## Calculated mean nearest-neighbour distance and band gap for a set of crystals of space group Ibam

For 9 crystals of space group Ibam, the mean nearest-neighbour distance and band gap were computed with r2SCAN in the unnamed code. The table shows them. The mean atomic masses are taken from the formulas and were not calculated.

| crystal | mean atomic mass (u) | mean nearest-neighbour distance (Å) | band gap (eV) |
|---|---|---|---|
| W | 183.8 | 2.6134 | 0.0 |
| Ta8Ni3Pt | 151.6 | 2.5506 | 0.0 |
| Mo | 96.0 | 2.5599 | 0.0 |
| K2PbAs2 | 87.0 | 2.9851 | 0.8 |
| Cs2MnS2 | 77.0 | 2.8962 | 2.0 |
| Lu2Ni3Si5 | 66.6 | 2.3662 | 0.0 |
| Rb2MnS2 | 58.0 | 2.8090 | 2.1 |
| K2TiAs2 | 55.2 | 2.8265 | 0.6 |
| K2MnS2 | 39.5 | 2.7323 | 1.9 |

On the whole, the band gap is larger where the mean nearest-neighbour distance is larger. An exception is K2PbAs2: its mean nearest-neighbour distance is larger than that of Rb2MnS2 (2.9851 Å against 2.8090 Å), yet its band gap is smaller (0.8 eV against 2.1 eV). Rb2MnS2 and K2TiAs2 show that a similar mean nearest-neighbour distance need not mean a similar band gap: 2.8090 Å and 2.8265 Å, but 2.1 eV and 0.6 eV.